### Table of elastic constant C44 and density for crystals that contain lanthanum

Each row of the table is one of 9 crystals that contain lanthanum. The columns give the elastic constant C44 and density. All entries were obtained with MACE-MPA-0 in MACE 0.3.16.

| crystal | C44 (GPa) | density (g/cm³) |
|---|---|---|
| NaLaTi2O6 (Fm-3m) | 96.0 | 4.9 |
| RbLaSi2O6 (P4/mmm) | 190.8 | 5.9 |
| Ba2LaSbO6 (R-3) | 48.5 | 6.3 |
| LaN (rock salt) | 68.6 | 6.8 |
| La2MgHfO6 (R3) | 65.9 | 7.1 |
| LaCeCu2Sn2 (P-3m1) | 43.8 | 7.3 |
| La2Lu2Y2O9 (P3m1) | 63.9 | 7.3 |
| LaMn2Ge2C (P4/mmm) | 54.8 | 7.4 |
| LaTiPb (P6_3/mmc) | 34.2 | 8.4 |

Where the density is higher, the elastic constant C44 is mostly lower. An exception appears with La2MgHfO6 and Ba2LaSbO6. With 7.1 g/cm³, La2MgHfO6 has the higher density, while Ba2LaSbO6 has 6.3 g/cm³. The elastic constant C44 of La2MgHfO6, 65.9 GPa, is higher than the 48.5 GPa of Ba2LaSbO6.

Sorted by elastic constant C44, the table starts with LaTiPb at 34.2 GPa. It ends with RbLaSi2O6 at 190.8 GPa. Taken together, the 5 crystals that contain oxygen average 93.0 GPa in elastic constant C44. The remaining crystals average 50.3 GPa.